Using LDA as implemented in FLEUR, we computed the Fermi velocities of 9 crystals that contain nitrogen, and the table shows them side by side. Before these calculations, the crystal structures were relaxed with PBEsol. No calculation is behind the mean atomic mass. The formula of each crystal determines it.

| crystal | structure | mean Fermi velocity (×10⁵ m/s) | mean atomic mass (u) |
|---|---|---|---|
| HfTaN2 | P-6m2 | 4.950 | 96.9 |
| HfMoN2 | P-3m1 | 3.887 | 75.6 |
| Mo2N | R-3m | 4.142 | 68.6 |
| TaVCN | R3m | 4.681 | 64.5 |
| ZrMoCN | P3m1 | 3.272 | 53.3 |
| ZrNbN2 | P4/mmm | 8.250 | 53.0 |
| ZrNbCN | P4/mmm | 7.911 | 52.5 |
| Zr2CN | P4/mmm | 8.021 | 52.1 |
| TiMoN2 | P-3m1 | 3.823 | 43.0 |

Knowing the mean atomic mass of a crystal here says little about its Fermi velocity. Those that contain molybdenum, 4 in all, reach a mean Fermi velocity of 3.781 ×10⁵ m/s, while the remaining crystals average 6.763 ×10⁵ m/s. With mean atomic masses of 53.3 u and 53.0 u, ZrMoCN and ZrNbN2 are almost level in mean atomic mass, but not in Fermi velocity, where they reach 3.272 ×10⁵ m/s and 8.250 ×10⁵ m/s.